The formation energy, volume per atom and density shown here for 11 crystals of three elements were obtained by calculation, with PET-MAD-S 1.6 as the method and UPET 0.3.1 as the program. Unlike the other columns, the mean atomic mass needs no calculation beyond the chemical formula.

```
crystal           formation energy (eV/atom)  mean atomic mass (u)  volume per atom (Å³)  density (g/cm³)
ZrAlN2 (P-3m1)                       -1.3370                 36.55                10.495            5.784
Si10Ge5Pb (P1)                        0.0809                 53.20                21.995            4.016
Ga3InP4 (P3m1)                       -0.4479                 55.99                21.588            4.306
Y3SeS2 (Immm)                        -2.2059                 68.30                22.042            5.146
Si3SnSe8 (P-4)                       -0.4837                 69.56                27.573            4.189
GeSn2C (P-4m2)                        0.5922                 80.52                21.762            6.144
AlIn3As4 (P-43m)                     -0.4281                 83.89                26.912            5.176
HfTiGe2 (Cmmm)                       -0.4453                 92.90                17.154            8.993
TaIrSi2 (Pmn2_1)                     -0.4068                107.33                14.284           12.478
In3Sb2As (P3m1)                      -0.2636                110.48                32.691            5.612
ZrHf3Re8 (P3m1)                      -0.4368                176.36                17.110           17.117
```

If we compare the density with the mean atomic mass, we find that the two rise together for the most part. The tendency does not always hold. For ZrAlN2 the density is 5.784 g/cm³, for Si3SnSe8 it is 4.189 g/cm³. The mean atomic mass of ZrAlN2 is 36.55 u, which is lower than the 69.56 u of Si3SnSe8.

One might expect Si3SnSe8 to be denser than ZrAlN2, given its heavier atoms. They occupy more space, however (27.573 Å³ per atom compared with 10.495 Å³), and because density is mean atomic mass over volume per atom, that is enough to make Si3SnSe8 the less dense crystal. Of all the crystals listed, ZrHf3Re8 has the highest density (17.117 g/cm³) and Si10Ge5Pb the lowest (4.016 g/cm³).